### Crystals that contain zinc compared by volume per atom, formation energy and band gap

The table below holds calculated values of volume per atom, formation energy and band gap for 14 crystals that contain zinc. All of them come from r2SCAN runs in the unnamed code.

| crystal | volume per atom (Å³) | formation energy (eV/atom) | band gap (eV) |
|---|---|---|---|
| ZnGa2SnN4 (I-42m) | 12.37 | -0.3484 | 1.1 |
| TiZnCO (R3m) | 12.40 | -0.9527 | 0.2 |
| MgZnBi4O12 (Pm) | 13.24 | -1.0921 | 0.4 |
| TiZn (CsCl type) | 15.21 | -0.2346 | 0.0 |
| ZnNiSe2 (R-3m) | 16.93 | -0.3069 | 0.0 |
| ZnGa2As2 (Cmmm) | 18.99 | 0.1495 | 0.0 |
| Zn4SeS3 (Amm2) | 20.33 | -0.9510 | 2.3 |
| ZnIn2Ag (Heusler) | 20.95 | 0.1328 | 0.0 |
| Na4ZnHg3As4 (I-42m) | 23.01 | -0.3152 | 0.0 |
| MgZnGe2As4 (I-4) | 23.61 | -0.2858 | 0.8 |
| Mg2ZnHgTeS3 (Cm) | 24.85 | -0.9992 | 1.8 |
| La4MgZn3 (Im-3m) | 27.50 | -0.2554 | 0.0 |
| ZnHg2Te3 (I2_12_12_1) | 29.65 | -0.2064 | 0.0 |
| Mg3ZnTe4 (P-43m) | 32.46 | -0.9225 | 2.4 |

The volume per atom ranges from 12.37 Å³ for ZnGa2SnN4 to 32.46 Å³ for Mg3ZnTe4. The table reveals no clear link between the volume per atom and the formation energy.

Whether every one of these crystals can be made remains open, since calculations of this kind do not show it. Some exist only on paper.